The density and volume per atom of crystals that contain tin

This table collects calculated values of density and volume per atom for 14 crystals that contain tin. The calculations used WC as implemented in SIESTA 5.4.2. Unlike the other columns, the mean atomic mass requires no calculation beyond the formula.

```
crystal              density (g/cm³)  mean atomic mass (u)  volume per atom (Å³)
Mg2GeSnO6 (C2/m)                5.42                 33.59                  10.3
SnO2 (fluorite)                 7.37                 50.24                  11.3
SnNF (half-Heusler)             6.83                 50.57                  12.3
TiSnPb2O6 (P4/mmm)              8.64                 67.70                  13.0
Ba2TiSnO6 (P4/mmm)              6.62                 53.72                  13.5
Cu2PdSn (Heusler)              10.01                 88.06                  14.6
Ba2SnO4 (I4/mmm)                6.56                 65.34                  16.5
Sn2SeO3 (R-3m)                  5.82                 60.73                  17.3
Ge2Sn5C3 (P3m1)                 6.22                 77.48                  20.7
AuSn (NiAs type)               11.39                157.84                  23.0
Cd2GeSnAs4 (I-4)                5.51                 89.48                  27.0
WSiSn2O8 (R3m)                  2.93                 48.11                  27.3
LaSnPb2 (P4/mmm)                9.70                168.00                  28.7
SnSe2 (Fdd2)                    4.97                 92.22                  30.8
```

Among these crystals, SnSe2 reaches the largest volume per atom. The crystal with the smallest volume per atom is Mg2GeSnO6. Where the mean atomic mass is higher, the volume per atom is usually larger too. Compare TiSnPb2O6 with WSiSn2O8. The mean atomic mass is 67.70 u for TiSnPb2O6 and 48.11 u for WSiSn2O8. The volume per atom, however, is 13.0 Å³ for TiSnPb2O6 and 27.3 Å³ for WSiSn2O8, so it is smaller for TiSnPb2O6. With a mean atomic mass of 88.06 u, Cu2PdSn is close to Cd2GeSnAs4 at 89.48 u. Its volume per atom of 14.6 Å³, however, lies well apart from the 27.0 Å³ of Cd2GeSnAs4.